**Computed volume per atom and density across crystals of two elements**

Calculations with PBE in VASP 6.6.1 give the volume per atom and density of 11 crystals of two elements, collected in the table below. Unlike the other columns, the mean atomic mass needs no calculation, since the formula alone fixes it.

| crystal | mean atomic mass (u) | volume per atom (Å³) | density (g/cm³) |
|---|---|---|---|
| AuIr (R-3m) | 194.6 | 16.02 | 20.2 |
| BaIr3 (Cu3Au type) | 178.5 | 19.14 | 15.5 |
| HfPt2 (rutile) | 189.6 | 23.60 | 13.3 |
| Hf5F (P-6m2) | 151.9 | 19.94 | 12.7 |
| TaH4 (Pm-3m) | 37.0 | 5.97 | 10.3 |
| Hf3B5 (Im-3m) | 73.7 | 12.00 | 10.2 |
| Ga3O4 (Fd-3m) | 39.0 | 11.50 | 5.6 |
| Sr3Mo (Cu3Au type) | 89.7 | 35.32 | 4.2 |
| Al6W (P4mm) | 49.4 | 21.95 | 3.7 |
| KCl (NiAs type) | 37.3 | 32.57 | 1.9 |
| ZrH6 (P4/mmm) | 13.9 | 13.79 | 1.7 |

Looking at density alone, AuIr leads with 20.2 g/cm³, and ZrH6 trails with 1.7 g/cm³. Where the mean atomic mass is higher, the density is mostly higher too. Not every pair fits. With a mean atomic mass of 89.7 u, Sr3Mo is ahead of TaH4 at 37.0 u, but its density of 4.2 g/cm³ is lower than the 10.3 g/cm³ of TaH4. Despite the heavier atoms of Sr3Mo, its density falls below that of TaH4. The reason is that each of its atoms takes up 35.32 Å³, compared with 5.97 Å³ for TaH4.